### Calculated work function and net spin moment per atom of films that contain cobalt

The table lists the work function and net spin moment per atom of 9 films that contain cobalt, as calculated at the optB88-vdW level with SIESTA 5.4.2. The crystal structures had been relaxed beforehand with PBEsol.

| crystal | crystal structure | film | work function (eV) | net moment per atom (μB) |
|---|---|---|---|---|
| CoNiRu(0001) | – | 12 Å, Ru at the surface | 5.241 | 0.61 |
| FeCo4Ru(001) | – | 8 Å, Ru at the surface | 5.030 | 1.44 |
| CoNiPt(010) | Imm2 | 8.9 Å | 4.948 | 0.95 |
| CoRu(001) | – | 12 Å, Ru at the surface | 4.939 | 0.36 |
| Co4NiPt2(100) | C2/m | 8.5 Å | 4.915 | 1.22 |
| Co2B(101) | I4/mcm | 6.4 Å | 4.732 | 0.67 |
| CrCo2Si(110) | Heusler | 5.9 Å | 4.662 | 0.57 |
| CoPdGe(100) | P4/nmm | 8.9 Å | 4.656 | 0.22 |
| CdCoIrSi(110) | P4mm | 6.0 Å | 4.609 | 0.14 |

The extremes of the net spin moment per atom are given by FeCo4Ru(001) with 1.44 μB at the upper end and by CdCoIrSi(110) with 0.14 μB at the lower end. A tendency is observed for the work function to be larger where the net spin moment per atom is larger. Co4NiPt2(100) goes against this: its net spin moment per atom is larger than that of CoNiRu(0001) (1.22 μB against 0.61 μB), yet its work function is smaller (4.915 eV against 5.241 eV).